## Density, elastic constant C33 and mean nearest-neighbour distance of crystals of space group I-42m

The table below holds 10 crystals of space group I-42m. Its columns give the density, elastic constant C33 and mean nearest-neighbour distance. The values come from calculations with SevenNet-l3i5 in SevenNet 0.13.0.

| crystal | density (g/cm³) | C33 (GPa) | mean nearest-neighbour distance (Å) |
|---|---|---|---|
| Al4CSN2 | 2.94 | 223.30 | 1.9815 |
| Al4SeCN2 | 3.56 | 198.23 | 2.0014 |
| Hf3NbS8 | 6.02 | 150.72 | 2.4833 |
| LiAg2AsO4 | 5.39 | 109.58 | 1.9627 |
| HfCu2HgS4 | 6.05 | 75.08 | 2.3828 |
| ZrCdCu2Se4 | 5.29 | 68.02 | 2.5066 |
| La4FeRu3Si4 | 6.70 | 62.67 | 2.5886 |
| MgZn2HgTe4 | 5.53 | 51.74 | 2.7304 |
| KNa2AsO4 | 2.94 | 37.44 | 2.0161 |
| Cs3NbO8 | 4.21 | 25.40 | 1.9349 |

Compare the mean nearest-neighbour distance with the elastic constant C33. No clear pattern connects the two in this table.